### Calculated volume per atom and density for a set of crystals of three elements

For 9 crystals of three elements, volume per atom and density were calculated with PET-OMat-S in UPET 0.3.1 and are tabulated below.

| crystal | volume per atom (Å³) | density (g/cm³) |
|---|---|---|
| MnBC (P-6m2) | 8.4 | 5.15 |
| VMoC (I-4m2) | 12.0 | 7.35 |
| B3SbP2 (P3m1) | 13.9 | 4.31 |
| Nb2BP (P6_3/mmc) | 14.3 | 6.60 |
| Li2AuGe (F-43m) | 15.3 | 7.71 |
| CoCuSe2 (P3m1) | 20.1 | 5.79 |
| AlGa4P5 (R3m) | 20.9 | 3.67 |
| InPtSn (P-4m2) | 22.9 | 10.38 |
| MgZnSe2 (Pmc2_1) | 25.3 | 4.06 |

The density ranges from 3.67 g/cm³ for AlGa4P5 to 10.38 g/cm³ for InPtSn. Volume per atom and density show no clear relation in this table. Dividing the mean atomic mass (u) by the volume per atom (Å³) and multiplying by 1.6605 yields the density in g/cm³.